Calculated band gap and net spin moment per atom for crystals of space group R-3m that contain oxygen

The table lists band gap and net spin moment per atom for 9 crystals of space group R-3m that contain oxygen. I calculated every value with PBEsol, running SIESTA. These calculations start from structures that had already been relaxed with PBE.

```
crystal,band gap (eV),net moment per atom (μB)
CaNiO2,1.066,0.50
Li2MgMn3O8,0.853,0.64
MnO,0.830,0.00
CrAuO2,0.492,0.75
NiCu5O8,0.000,0.00
Li4MnCo3O8,0.000,0.13
Mn3Cr3O8,0.000,1.64
FeO,0.000,0.00
Mn3Fe3O8,0.000,1.79
```

No clear link shows up between the band gap and the net spin moment per atom in this set.

Keep in mind that PBEsol tends to give band gaps smaller than those measured.